## Comparing crystals of space group P4/mmm that contain boron by density and elastic constant C33

What follows is a set of 6 crystals of space group P4/mmm that contain boron, with the density and elastic constant C33 of each worked out by calculation with PET-OMat-S in UPET.

\begin{tabular}{lrr}
\hline
crystal & density (g/cm³) & C33 (GPa) \\
\hline
Mg6Zn2BN & 2.888 & 115.6 \\
Mg3BN3 & 2.734 & 226.8 \\
La2AlBO6 & 6.611 & 318.6 \\
CoNiB2 & 7.423 & 345.2 \\
FeCo2SnB & 8.668 & 356.5 \\
HfTiB2 & 7.931 & 380.0 \\
\hline
\end{tabular}

The elastic constant C33 spans the range from 115.6 GPa for Mg6Zn2BN to 380.0 GPa for HfTiB2. A higher elastic constant C33 tends to go with a higher density in this table. The trend is not without exceptions. The elastic constant C33 of Mg3BN3 is higher than that of Mg6Zn2BN, 226.8 GPa compared with 115.6 GPa, but the density of Mg3BN3 is lower: 2.734 g/cm³ against 2.888 g/cm³.